**Crystals of space group I4/mmm: density and mean nearest-neighbour distance**

This table gathers calculated density and mean nearest-neighbour distance for 15 crystals of space group I4/mmm. The calculations were done in SIESTA with WC. The mean atomic mass simply follows from each formula and does not come from the calculations.

```
crystal     density (g/cm³)  mean nearest-neighbour distance (Å)  mean atomic mass (u)
Na2SnBi5                8.5                                 3.45                 151.2
ScAg2                   8.0                                 2.88                  86.9
Sn4PbS5                 5.7                                 2.87                  84.2
SrGe4                   5.5                                 2.79                  75.6
NbAl3                   4.6                                 2.71                  43.5
Cu3Ag                   9.7                                 2.62                  74.6
YRu2Si2                 7.0                                 2.53                  69.4
Co3Pt2Si10              6.7                                 2.34                  56.5
V2Se5                   3.5                                 2.32                  71.0
YSc2N3                  4.9                                 2.22                  36.8
V2S5                    2.2                                 2.19                  37.5
NaAgO                   4.7                                 2.15                  49.0
TiPb2O4                 8.9                                 2.13                  75.2
V2O5                    2.8                                 1.78                  26.0
Sc2BN3                  3.8                                 1.69                  23.8
```

Of the crystals in the table, Cu3Ag has the highest density, at 9.7 g/cm³, and V2S5 has the lowest density, at 2.2 g/cm³. On the whole, the density goes up with the mean atomic mass: where the mean atomic mass is higher, the density tends to be higher too. The tendency does not hold everywhere. Compare V2Se5 and YSc2N3: the mean atomic mass is 71.0 u for V2Se5 and 36.8 u for YSc2N3, while the density is 3.5 g/cm³ for V2Se5 and 4.9 g/cm³ for YSc2N3, so the density of V2Se5 is lower. The atoms of V2Se5 are heavier on average, yet each takes up 34.047 Å³, compared with 12.380 Å³ for YSc2N3. Density is the mean atomic mass divided by the volume per atom, and here the difference in volume is large enough to make V2Se5 the less dense crystal. Likewise, ScAg2 has a higher mean atomic mass than Cu3Ag (86.9 u and 74.6 u, respectively), while its density is lower (8.0 g/cm³ against 9.7 g/cm³). Although the atoms of ScAg2 are heavier, it is the less dense of the two because they take up more room, with a volume per atom of 18.060 Å³ against 12.747 Å³ for Cu3Ag. Density is the mean atomic mass divided by the volume per atom, so the extra room outweighs the extra mass.